## Table of mean nearest-neighbour distance, work function, density of states near the Fermi level and surface energy: films that contain tungsten

This table collects 8 films that contain tungsten. Their mean nearest-neighbour distance, work function, density of states near the Fermi level and surface energy were calculated with the unnamed code at the PBEsol level.

```
crystal        crystal structure    film  mean nearest-neighbour distance (Å)  work function (eV)  DOS within 0.2 eV of the Fermi level (states/eV per atom)  surface energy (J/m²)
W2MoSi6(100)                C2/m  15.6 Å                                2.561                 4.5                                                        0.3                    2.8
WGe2(100)                 I4/mmm   5.0 Å                                2.548                 4.8                                                        0.5                    1.9
WGeSn(100)                  C2/m  13.0 Å                                2.727                 4.4                                                        0.6                    1.3
WMoSi3Ge(010)               Amm2   4.6 Å                                2.528                 4.5                                                        0.7                    2.3
TaW(010)                    P2/m  20.4 Å                                2.721                 4.8                                                        0.8                    3.1
Ta2WCN2(010)                Amm2   4.4 Å                                2.107                 4.1                                                        0.9                    3.6
Ta4W(100)                   I4/m  10.9 Å                                2.722                 4.1                                                        1.0                    3.2
TaWMo(100)                  Fmm2   6.4 Å                                2.586                 4.1                                                        1.3                    3.9
```

On the whole, surface energy and density of states near the Fermi level rise together here: a higher surface energy usually comes with a higher density of states near the Fermi level. An example that goes the other way: the surface energy of W2MoSi6(100) (2.8 J/m²) is higher than that of WGeSn(100) (1.3 J/m²), and still W2MoSi6(100) has a lower density of states near the Fermi level, 0.3 states/eV per atom compared with 0.6 states/eV per atom. If you sort by density of states near the Fermi level, TaWMo(100) comes out on top with 1.3 states/eV per atom, while W2MoSi6(100) sits at the bottom with 0.3 states/eV per atom.